Crystals that contain nickel, quasiparticle mass enhancement and maximum lasting d-shell moment

Calculated values of the quasiparticle mass enhancement and maximum lasting d-shell moment follow for 9 crystals that contain nickel. The method is PBEsol+DMFT, and the program is w2dynamics 1.1.5 on the bands of Quantum ESPRESSO 7.5. The crystal structures had been relaxed with r2SCAN beforehand. The calculations assume a paramagnet at 600 K.

| crystal | structure | mass enhancement | max. lasting moment of a d shell (μB) |
|---|---|---|---|
| Ni2Pt2SiGe | P4mm | 1.10 | 0.000 |
| AlNi4Ge3 | Im-3m | 1.15 | 0.029 |
| Al4Ni3Cu | Cmmm | 1.12 | 0.031 |
| NiPdSi4 | P4/mmm | 1.04 | 0.049 |
| Ti2CoNi2Si4 | P3m1 | 1.13 | 0.066 |
| Ni5AuSn6 | R-3 | 1.20 | 0.071 |
| CoNiPd2Si4 | Pm | 1.14 | 0.084 |
| Al3CoNiRu | P3m1 | 1.32 | 0.202 |
| Al2Ni2Cu3Pt3 | Pm | 1.80 | 0.441 |

Crystals with a larger maximum lasting d-shell moment mostly have a larger quasiparticle mass enhancement as well. NiPdSi4 and AlNi4Ge3 run against this tendency. NiPdSi4 has the larger maximum lasting d-shell moment, 0.049 μB against 0.029 μB, but its quasiparticle mass enhancement, 1.04, is smaller than the 1.15 of AlNi4Ge3. Of the crystals in the table, 4 contain aluminium. Their mean quasiparticle mass enhancement is 1.35, against 1.12 for the remaining ones.